## Table of orbital moment of the most magnetic element, density of states near the Fermi level and maximum atomic spin moment for crystals that contain palladium

The values of orbital moment of the most magnetic element, density of states near the Fermi level and maximum atomic spin moment in this table are calculated, not measured. They come from LDA runs in GPAW for 6 crystals that contain palladium. The geometries used here come from an earlier relaxation with PBEsol. The mean atomic mass is not a calculated result. It follows from the formula.

| crystal | mean atomic mass (u) | orbital moment of the most magnetic element (μB) | DOS within 0.2 eV of the Fermi level (states/eV per atom) | max. spin moment of an atom (μB) |
|---|---|---|---|---|
| Ni2Pd (CdI2 type) | 75 | 0.0676 | 1.7 | 0.7 |
| Co2PdPt (Pmmm) | 105 | 0.0866 | 1.2 | 1.8 |
| CoPd (R-3m) | 83 | 0.1166 | 1.1 | 1.8 |
| FeNiPd2 (P4/mmm) | 82 | 0.0975 | 0.9 | 3.0 |
| FeCoPdPt (Pmmm) | 104 | 0.0917 | 0.8 | 2.9 |
| Fe2PdPt (Pmmm) | 103 | 0.0829 | 0.7 | 2.8 |

Where the maximum atomic spin moment is larger, the density of states near the Fermi level is mostly lower. FeNiPd2 has a larger maximum atomic spin moment than Fe2PdPt, at 3.0 μB against 2.8 μB. Yet its density of states near the Fermi level is higher, at 0.9 states/eV per atom against 0.7 states/eV per atom. The mean maximum atomic spin moment is 2.9 μB for the 3 crystals that contain iron. It is 1.4 μB for the remaining ones.